## Crystals that contain magnesium with their calculated band gaps

This table gives calculated band gaps for 14 crystals that contain magnesium. The method is PBE, and the calculations were done in GPAW. Before these calculations, the structures had been relaxed with PBEsol. The mean atomic mass is taken from the formula of each crystal. It is not a result of the calculations.

```
crystal      structure  mean atomic mass (u)  band gap (eV)
MgAl2O4         spinel                 20.32           5.35
Mg10AlAs          Amm2                 28.75           0.00
MgZnO2           F-43m                 30.42           1.78
MgGeO2            Amm2                 32.23           1.03
Mg2Ni           P6_222                 35.77           0.00
MgSnP2C2          Pmm2                 38.16           0.00
Mg2Fe3Co3C2       P4mm                 41.70           0.00
MgCd3O4             Pm                 53.19           0.34
NaMgSb          P4/nmm                 56.35           1.05
SrMg2As2         P-3m1                 57.21           1.34
BaCaMg4As4        P2/m                 57.43           1.09
MgCo6Ge6        P6/mmm                 62.59           0.00
MgZrGaRu         F-43m                 71.58           0.00
MgCdSe2           Aem2                 73.66           1.49
```

MgGeO2 and NaMgSb have nearly the same band gap, 1.03 eV and 1.05 eV, but clearly different mean atomic masses: 32.23 u and 56.35 u. No clear trend links the mean atomic masses to the band gaps in these data. Taken as a group, the 4 crystals that contain oxygen have a mean band gap of 2.12 eV. The remaining crystals have a mean of 0.50 eV.